A table of defect formation energy and maximum gap near the Fermi level for point defects in crystals that contain zinc

Here we look at 9 point defects in crystals that contain zinc. For each of them the table gives the defect formation energy and maximum gap near the Fermi level, calculated with r2SCAN in VASP.

| crystal | crystal structure | defect | defect formation energy (eV) | max. gap near the Fermi level (eV) |
|---|---|---|---|---|
| Zn2CdO3 | P6_3mc | O vacancy (next to 3 Cd and 1 Zn), cell of 47 atoms | 2.21 | 0.54 |
| Zn2InCuSe4 | I-42m | Se vacancy, cell of 31 atoms | 2.81 | 1.00 |
| ZnGeP2 | I-42d | Ge vacancy, cell of 31 atoms | 4.55 | 1.06 |
| Mg2Zn4Te5Se | P3m1 | Zn-on-Mg antisite (site 1 of 2), cell of 36 atoms | 0.92 | 1.30 |
| ZnCdTe2 | P3m1 | Zn vacancy, cell of 35 atoms | 2.56 | 1.36 |
| MgZn4O5 | Cm | Zn vacancy (site 3 of 4), cell of 29 atoms | 6.26 | 1.76 |
| MgZn2O3 | R3 | O vacancy (site 4 of 4), cell of 23 atoms | 4.27 | 2.03 |
| MgZnO2 | Cm | O vacancy (site 1 of 6), cell of 35 atoms | 5.90 | 2.10 |
| Mg2ZnO3 | P2/m | O vacancy (site 4 of 4), cell of 47 atoms | 6.28 | 2.52 |

There is a tendency in the table for the maximum gap near the Fermi level to be larger where the defect formation energy is higher. An exception is the Se vacancy in Zn2InCuSe4. Its defect formation energy (2.81 eV) is higher than that of the Zn-on-Mg antisite in Mg2Zn4Te5Se (0.92 eV), while its maximum gap near the Fermi level (1.00 eV) is smaller than that of the Zn-on-Mg antisite in Mg2Zn4Te5Se (1.30 eV). The Ge vacancy in ZnGeP2 and the Zn vacancy in ZnCdTe2 also go against the tendency. The Ge vacancy in ZnGeP2 has the higher defect formation energy of the two, 4.55 eV compared with 2.56 eV, but its maximum gap near the Fermi level of 1.06 eV is smaller than the 1.36 eV of the Zn vacancy in ZnCdTe2. Among the crystals in the table, the O vacancy in Mg2ZnO3 has the largest maximum gap near the Fermi level (2.52 eV), and the O vacancy in Zn2CdO3 has the smallest maximum gap near the Fermi level (0.54 eV). Each defect is neutral, and its energy is calculated for an exchange of atoms with the pure elements.